## A table of gallium vacancies with their maximum shift of a host atom and outward shift of the neighbours

The table below lists the maximum shift of a host atom and outward shift of the neighbours of 9 gallium vacancies, all calculated with PBE in the unnamed code.

| crystal | crystal structure | defect | max. shift of a host atom (Å) | mean outward shift of neighbours (Å) |
|---|---|---|---|---|
| GaSb | zinc blende | Ga vacancy, cell of 31 atoms | 0.36 | −0.36 |
| AlGaIn2N4 | Pm | Ga vacancy, cell of 31 atoms | 0.29 | 0.26 |
| GaInAs2 | Amm2 | Ga vacancy (site 2 of 2), cell of 31 atoms | 0.29 | −0.19 |
| AlGaBi2 | P-4m2 | Ga vacancy, cell of 31 atoms | 0.37 | −0.37 |
| GaIn3N4 | P-43m | Ga vacancy, cell of 31 atoms | 0.42 | 0.42 |
| GaInSb2 | P-4m2 | Ga vacancy, cell of 31 atoms | 0.33 | −0.31 |
| Ga6AsP5 | Cm | Ga vacancy (site 3 of 6), cell of 35 atoms | 0.57 | 0.02 |
| Ga3In2Sb5 | R3m | Ga vacancy (site 2 of 3), cell of 29 atoms | 0.76 | −0.33 |
| Ga3Ge2 | R-3m | Ga vacancy (next to 6 Ga and 6 Ge), cell of 34 atoms | 0.17 | −0.10 |

Of all the crystals in the table, the Ga vacancy in Ga3In2Sb5 has the largest maximum shift of a host atom, 0.76 Å, and the Ga vacancy in Ga3Ge2 the smallest, 0.17 Å. In this table, the maximum shift of a host atom and the outward shift of the neighbours show no clear relation to each other.